Table of change in volume per atom, maximum gap near the Fermi level and distance to the site's neighbours for point defects in crystals that contain tantalum

This table covers 10 point defects in crystals that contain tantalum. Their change in volume per atom, maximum gap near the Fermi level and distance to the site's neighbours were calculated with PBEsol using Quantum ESPRESSO.

| crystal | crystal structure | defect | change in volume (%) | max. gap near the Fermi level (eV) | mean distance to neighbours (Å) |
|---|---|---|---|---|---|
| Ba2TaBiO6 | R-3 | K-doped, cell of 30 atoms | −1.5 | 2.58 | 2.99 |
| KTaO3 | cubic perovskite | 25% Pb | 1.1 | 2.42 | 2.80 |
| Na2Ta4O11 | R-3c | Ag-doped, cell of 34 atoms | 0.1 | 2.95 | 2.63 |
| YTaO4 | P2_1 | La-doped, cell of 24 atoms | 1.6 | 2.93 | 2.42 |
| Ta2O5 | Cmmm | 5% F | 0.4 | 1.91 | 2.03 |
| LaTaSi2O8 | I-4m2 | 25% Sb | 5.8 | 1.13 | 1.98 |
| LaTa3O9 | C2/m | N-doped, cell of 26 atoms | 0.8 | 1.70 | 1.96 |
| Ta3SbO10 | Pmm2 | 10% F | 5.0 | 0.55 | 1.96 |
| Ta2NbVO10 | Pm | 5% N | 0.2 | 0.90 | 1.88 |
| K3Ta3B2O12 | P-62m | Ni-doped, cell of 40 atoms | 2.3 | 1.07 | 1.73 |

The distance to the site's neighbours and the maximum gap near the Fermi level mostly rise together in this table. Compared with Ag-doped Na2Ta4O11, K-doped Ba2TaBiO6 has a larger distance to the site's neighbours, 2.99 Å against 2.63 Å. Even so, its maximum gap near the Fermi level of 2.58 eV is smaller than that of Ag-doped Na2Ta4O11, 2.95 eV.

In the comparison of KTaO3 with 25% Pb with La-doped YTaO4, too, the tendency does not hold. With 2.80 Å, KTaO3 with 25% Pb has the larger distance to the site's neighbours of the two (La-doped YTaO4: 2.42 Å), yet its maximum gap near the Fermi level of 2.42 eV is smaller than the 2.93 eV found for La-doped YTaO4. The maximum gap near the Fermi level ranges from 0.55 eV for Ta3SbO10 with 10% F to 2.95 eV for Ag-doped Na2Ta4O11.